The table below lists the mean nearest-neighbour distance, degree of spin polarisation near the Fermi level and maximum atomic spin moment of 8 crystals that contain chromium, calculated with optB88-vdW in SIESTA 5.4.2.

```
crystal     structure  mean nearest-neighbour distance (Å)  degree of spin polarisation (%)  max. spin moment of an atom (μB)
CrPI            P-6m2                                2.584                            97.77                             4.002
CrS2            P-3m1                                2.363                            81.62                             2.325
HfTiCr2N4        P2/m                                2.116                            70.31                             2.337
CrSe2           P-3m1                                2.517                            63.34                             2.576
CrPt3      Cu3Au type                                2.772                            55.10                             2.786
CrTe2           P-3m1                                2.731                            41.76                             2.818
CrMoN2           R-3m                                2.100                            36.95                             2.567
VCrSe2S2         P3m1                                2.397                            35.99                             0.942
```

The mean nearest-neighbour distance ranges from 2.100 Å for CrMoN2 to 2.772 Å for CrPt3. In this set, a larger maximum atomic spin moment generally comes with a larger mean nearest-neighbour distance, although the relation is not strict. CrMoN2 goes against the trend when set beside VCrSe2S2. Its maximum atomic spin moment is larger, 2.567 μB against 0.942 μB, while its mean nearest-neighbour distance is smaller, 2.100 Å against 2.397 Å. Down the group, the mean nearest-neighbour distance rises at each step: CrS2 2.363 Å, CrSe2 2.517 Å, CrTe2 2.731 Å.